Summary of maximum shift of a host atom and maximum gap near the Fermi level across point defects in crystals that contain gallium

For 9 point defects in crystals that contain gallium, the table lists maximum shift of a host atom and maximum gap near the Fermi level. These are calculated values, obtained with LDA in CP2K.

| crystal | crystal structure | defect | max. shift of a host atom (Å) | max. gap near the Fermi level (eV) |
|---|---|---|---|---|
| MgAlGaO4 | R3m | Al-on-Ga antisite, cell of 28 atoms | 0.06 | 3.1 |
| AlGa2InO6 | Cm | Al-on-Ga antisite (4-fold site), cell of 30 atoms | 0.08 | 1.9 |
| Al2GaAs3 | P3m1 | Al vacancy (site 2 of 2), cell of 23 atoms | 0.25 | 0.8 |
| Ga3AlAs4 | P3m1 | Ga-on-Al antisite, cell of 32 atoms | 0.01 | 0.6 |
| Ga5InAs4P2 | Pm | Ga vacancy (site 3 of 5), cell of 23 atoms | 0.30 | 0.3 |
| Al3Ga4Sb7 | Cm | Sb-on-Ga antisite (site 4 of 4), cell of 42 atoms | 0.29 | 0.3 |
| AlGa5Sb2As4 | Cm | Ga vacancy (site 4 of 5), cell of 23 atoms | 0.21 | 0.3 |
| GaAlSb2 | Pm | Ga vacancy (site 1 of 3), cell of 23 atoms | 0.28 | 0.3 |
| Al2Ga3BSb5As | Cm | B interstitial, cell of 25 atoms | 0.72 | 0.2 |

There is a general tendency for the maximum shift of a host atom to be smaller where the maximum gap near the Fermi level is larger. Take the Al-on-Ga antisite in AlGa2InO6 and the Ga-on-Al antisite in Ga3AlAs4, which do not fit: the maximum gap near the Fermi level of the Al-on-Ga antisite in AlGa2InO6 is larger (1.9 eV, against 0.6 eV for the Ga-on-Al antisite in Ga3AlAs4), whilst its maximum shift of a host atom is larger (0.08 Å, against 0.01 Å). Of all the crystals here, the B interstitial in Al2Ga3BSb5As has the largest maximum shift of a host atom (0.72 Å) and the Ga-on-Al antisite in Ga3AlAs4 the smallest (0.01 Å).